In what follows, 8 point defects in crystals that contain molybdenum are compared by their density of states near the Fermi level, change in volume per atom and substitution energy, all calculated with r2SCAN+D3(BJ) in VASP.

```
crystal	crystal structure	defect	DOS within 0.4 eV of the Fermi level (states/eV per atom)	change in volume (%)	substitution energy (eV)
NbMo3S8	Pmm2	In-doped, cell of 24 atoms	0.44	4.12	5.043
TaMoSe2S2	P-6m2	Bi-doped, cell of 24 atoms	0.23	4.48	4.894
TiTaMo2S8	Pmm2	As-doped, cell of 48 atoms	0.45	0.30	2.188
NbWMo2Se8	Pmm2	Sb-doped, cell of 24 atoms	0.27	1.11	2.157
TaMoSe4	P-6m2	Bi-doped, cell of 24 atoms	0.27	0.92	2.104
TiMoS4	P-6m2	As-doped, cell of 24 atoms	0.36	-0.23	1.914
TaReMo2S8	Pmm2	N-doped, cell of 24 atoms	0.36	-0.85	1.371
WMo3Te8	Pm	Sb-doped, cell of 24 atoms	0.30	-2.44	0.862
```

- Of the crystals listed, Bi-doped TaMoSe2S2 has the largest change in volume per atom, 4.48 %, and Sb-doped WMo3Te8 the smallest, -2.44 %.
- Broadly, the change in volume per atom and the substitution energy move in the same direction: the larger the one, the higher the other, with some exceptions.
- An exception appears with Bi-doped TaMoSe2S2 and In-doped NbMo3S8. Although Bi-doped TaMoSe2S2 has the larger change in volume per atom (4.48 % against 4.12 %), its substitution energy of 4.894 eV is lower than the 5.043 eV of In-doped NbMo3S8.
- The 3 crystals that contain selenium have a mean change in volume per atom of 2.17 %, the others one of 0.18 %.

The energies listed are for neutral defects, with atoms exchanged with the pure elements.